Crystals that contain tin: density, minimum direct gap and volume per atom

The table lists the density, minimum direct gap and volume per atom of 11 crystals that contain tin, calculated with r2SCAN+D3(BJ) in the unnamed code. The mean atomic mass follows from the formula alone and does not come from the calculations.

```
crystal            density (g/cm³)  minimum direct gap (eV)  mean atomic mass (u)  volume per atom (Å³)
Sn2SeS3 (Cm)                 4.782                     1.58                 68.76                  23.9
GeSnSe2S2 (Pm)               4.982                     0.74                 68.90                  23.0
Pt2Sn3S10 (C2/m)             5.420                     1.80                 71.13                  21.8
SnO (Cmce)                   6.283                     2.09                 67.35                  17.8
MgSnO2 (P4mm)                4.204                     2.51                 43.75                  17.3
BaSnF4 (P4/nmm)              5.421                     3.99                 55.34                  17.0
MgSnO2 (Imma)                4.466                     2.22                 43.75                  16.3
GeSn2N4 (P2_1/m)             5.769                     1.04                 52.30                  15.1
SnH9C3I (P2_1/m)             2.550                     4.45                 20.77                  13.5
SnH9C3Br (P2_1/m)            2.377                     4.92                 17.41                  12.2
Al2Ga2SnO8 (C2/m)            5.090                     3.82                 33.85                  11.0
```

The mean atomic mass generally follows the volume per atom. A larger volume per atom usually comes with a higher mean atomic mass, though not in every case. Sn2SeS3 and Pt2Sn3S10 go against this tendency. The volume per atom of Sn2SeS3 is larger (23.9 Å³ against 21.8 Å³), while its mean atomic mass is lower: 68.76 u against 71.13 u.

Calculations of this kind do not show whether all of these crystals can be made, and some of them exist only on paper.